**Table of density of states near the Fermi level and Fermi velocity for crystals of three elements**

The table lists 6 crystals of three elements together with their density of states near the Fermi level and Fermi velocity, calculated with vdW-DF3-opt2 in Quantum ESPRESSO. Before these calculations, the structures were relaxed with r2SCAN. Mean atomic masses are included for reference. They are fixed by the formula and are not calculated quantities.

```
crystal,structure,mean atomic mass (u),DOS within 0.2 eV of the Fermi level (states/eV per atom),mean Fermi velocity (×10⁵ m/s)
Ta2AlC,R3m,100.22,0.333,5.7
Nb2AlC,R3m,56.20,0.391,4.9
CoPdO2,R-3m,49.34,0.181,4.7
Ti2AlC,R3m,33.68,0.360,4.0
ZnPdO2,R-3m,50.95,0.677,3.8
V2AlC,R3m,35.22,0.542,3.2
```

Of all crystals listed, ZnPdO2 has the highest density of states near the Fermi level (0.677 states/eV per atom) and CoPdO2 the lowest (0.181 states/eV per atom). A higher Fermi velocity goes, as a rule, with a lower density of states near the Fermi level. A counterexample is provided by Ta2AlC and CoPdO2. The Fermi velocity is 5.7 ×10⁵ m/s for Ta2AlC and 4.7 ×10⁵ m/s for CoPdO2, so that of Ta2AlC is higher. The density of states near the Fermi level is 0.333 states/eV per atom for Ta2AlC and 0.181 states/eV per atom for CoPdO2, so that of Ta2AlC is higher.